# Crystals that contain chlorine compared by mean nearest-neighbour distance, band gap, effective hole mass and density

This entry collects the mean nearest-neighbour distance, band gap, effective hole mass and density of 8 crystals that contain chlorine. All values come from PBE calculations run in GPAW 26.7.0.

| crystal | mean nearest-neighbour distance (Å) | band gap (eV) | hole mass (mₑ) | density (g/cm³) |
|---|---|---|---|---|
| Na3VAs2Cl2 (Fmm2) | 2.461 | 0.494 | 0.9 | 2.39 |
| Li3AgCl4 (Pm-3m) | 2.675 | 1.689 | 0.6 | 2.93 |
| LiAgCl2 (R-3m) | 2.662 | 2.466 | 1.1 | 3.91 |
| CsTlBrCl (P4mm) | 3.210 | 2.944 | 0.6 | 4.36 |
| Ba4H3Cl4F (I-42m) | 2.869 | 3.769 | 1.5 | 4.13 |
| Cs2Li2Br3Cl (P4mm) | 2.798 | 4.113 | 0.9 | 3.44 |
| SrICl (half-Heusler) | 3.300 | 4.274 | 0.9 | 3.75 |
| K2NaCl3 (I4/mmm) | 2.968 | 4.878 | 2.0 | 1.96 |

No crystal here exceeds SrICl in mean nearest-neighbour distance, and none falls below Na3VAs2Cl2, whose value of 2.461 Å compares with 3.300 Å for SrICl. On the whole, the mean nearest-neighbour distance follows the band gap. Where the band gap is larger, the mean nearest-neighbour distance is usually larger too. Among the crystals that break the pattern are Cs2Li2Br3Cl and CsTlBrCl, where a larger band gap for Cs2Li2Br3Cl (4.113 eV against 2.944 eV) goes with a smaller mean nearest-neighbour distance (2.798 Å against 3.210 Å). With PBE, calculated band gaps tend to fall below the measured values.